# Calculated Young's modulus, bulk modulus and effective electron mass for crystals of four elements

This table holds the calculated Young's modulus, bulk modulus and effective electron mass of 12 crystals of four elements. The calculations were done in the unnamed code at the PBEsol level. The mean atomic mass in the table is not a calculated result. It follows directly from the formula.

| crystal | structure | Young's modulus (GPa) | bulk modulus (GPa) | mean atomic mass (u) | electron mass (mₑ) |
|---|---|---|---|---|---|
| Ca2AuBrO2 | R-3m | 61.1 | 62.40 | 64.8 | 0.5 |
| MgZnSi2O6 | R3 | 259.2 | 198.65 | 24.2 | 0.4 |
| Sc2GeSnO7 | Cm | 120.2 | 117.32 | 35.7 | 0.5 |
| Al3InSb3As | R3m | 72.2 | 54.41 | 79.5 | 0.1 |
| Ga2Cu2SeS3 | C2 | 94.8 | 83.16 | 55.2 | 0.1 |
| Mg2GeSnN4 | Pc | 180.3 | 138.89 | 37.0 | 0.2 |
| La3LuZr4O14 | R-3m | 226.0 | 170.98 | 53.7 | 0.7 |
| ZnBe2Cd3Te6 | P1 | 55.4 | 47.74 | 98.9 | 0.1 |
| Ti4Pt4SiGe3 | P-43m | 177.0 | 170.36 | 101.5 | 0.6 |
| Mg3Cd3SeS5 | Pmm2 | 108.3 | 78.55 | 54.1 | 0.2 |
| GeSn3Se2S6 | P1 | 20.4 | 14.07 | 64.9 | 0.3 |
| Cs4HfGeCl12 | R-3m | 15.3 | 11.16 | 67.1 | 1.1 |

The mean effective electron mass is 0.2 mₑ for the 3 crystals that contain selenium and 0.5 mₑ for all others. For these crystals, the bulk modulus and the effective electron mass appear to be unrelated.